Point defects in crystals that contain selenium compared by defect formation energy and gap between filled and empty levels

Below are defect formation energy and gap between filled and empty levels for 14 point defects in crystals that contain selenium. All values come from PBE+D3(BJ) calculations run in Quantum ESPRESSO.

| crystal | crystal structure | defect | defect formation energy (eV) | gap between filled and empty levels (eV) |
|---|---|---|---|---|
| Al4SeS3 | P3m1 | Al vacancy (site 3 of 4), cell of 31 atoms | 2.972 | 0.0 |
| In2SeS | R3m | S vacancy, cell of 27 atoms | 2.560 | 0.6 |
| BiSb3Te4Se2 | R3m | Sb vacancy (site 3 of 3), cell of 29 atoms | 2.172 | 0.0 |
| GeSn2Se6 | C2/m | Sn vacancy, cell of 26 atoms | 2.072 | 0.1 |
| Bi2Sb2Se3S3 | R3m | Se-on-Bi antisite (next to 3 S and 3 Se), cell of 30 atoms | 1.916 | 0.0 |
| Ga2In2TeSe3 | P3m1 | Ga vacancy (site 2 of 2), −3% biaxial strain in the (0001) plane, cell of 31 atoms | 1.734 | 0.0 |
| Sn4Se3S5 | Pm | S vacancy (site 5 of 5), cell of 23 atoms | 1.733 | 0.4 |
| Sb2SeSI2 | Pmn2_1 | Sb-on-S antisite, cell of 24 atoms | 1.718 | 0.0 |
| Sn2Se3S | P3m1 | Se-on-Sn antisite (next to 6 Se), cell of 24 atoms | 1.524 | 0.6 |
| GeSn3Se8 | P2/m | Se vacancy (site 1 of 4), cell of 23 atoms | 1.277 | 0.0 |
| Sb2Te2Se | P1 | Te-on-Sb antisite (site 1 of 4), cell of 30 atoms | 0.926 | 0.0 |
| Sb2TeSeS | R3m | Sb-on-S antisite, cell of 35 atoms | 0.907 | 0.0 |
| Sb6Te5Se4 | Cm | Sb-on-Te antisite (site 4 of 5), cell of 30 atoms | 0.524 | 0.0 |
| BiSb3Se6 | R3m | O interstitial, cell of 31 atoms | -0.336 | 0.2 |

The defect formation energy ranges from -0.336 eV for the O interstitial in BiSb3Se6 to 2.972 eV for the Al vacancy in Al4SeS3. The table shows no clear relation between gap between filled and empty levels and defect formation energy. Crystals that contain antimony, 7 in number, average 1.118 eV in defect formation energy, compared with 1.982 eV for the rest.

The energies refer to neutral defects and to atoms taken from or returned to the pure elements.